The 8 cobalt-doped crystals in the table are listed with their change in volume per atom, distance to the site's neighbours and maximum atomic spin moment. These were obtained from calculations with PBEsol in the unnamed plane-wave code.

<table>
<tr><th>crystal</th><th>crystal structure</th><th>defect</th><th>change in volume (%)</th><th>mean distance to neighbours (Å)</th><th>max. spin moment of an atom (μB)</th></tr>
<tr><td>GeO2</td><td>rutile</td><td>Co-doped, cell of 24 atoms</td><td>-1.07</td><td>1.871</td><td>0.66</td></tr>
<tr><td>Fe3C</td><td>Pnma</td><td>Co-doped, cell of 32 atoms</td><td>0.04</td><td>1.946</td><td>1.76</td></tr>
<tr><td>BiFeO3</td><td>R3c</td><td>Co-doped, cell of 30 atoms</td><td>-0.89</td><td>2.019</td><td>3.38</td></tr>
<tr><td>Cu3PSe4</td><td>Pmn2_1</td><td>Co-doped, cell of 32 atoms</td><td>-0.08</td><td>2.285</td><td>1.48</td></tr>
<tr><td>InCuSe2</td><td>I-42d</td><td>Co-doped, cell of 40 atoms</td><td>-2.27</td><td>2.336</td><td>1.75</td></tr>
<tr><td>GaFe3</td><td>P6_3/mmc</td><td>Co-doped, cell of 24 atoms</td><td>0.05</td><td>2.527</td><td>2.26</td></tr>
<tr><td>CuPd7</td><td>Fm-3m</td><td>Co-doped, cell of 32 atoms</td><td>0.00</td><td>2.708</td><td>2.25</td></tr>
<tr><td>CuAu</td><td>P4/mmm</td><td>Co-doped, cell of 32 atoms</td><td>-0.10</td><td>2.716</td><td>1.61</td></tr>
</table>

For these crystals, the change in volume per atom gives no clear indication of the distance to the site's neighbours. For the 4 crystals that contain copper, the distance to the site's neighbours averages 2.511 Å, compared with 2.091 Å for all others.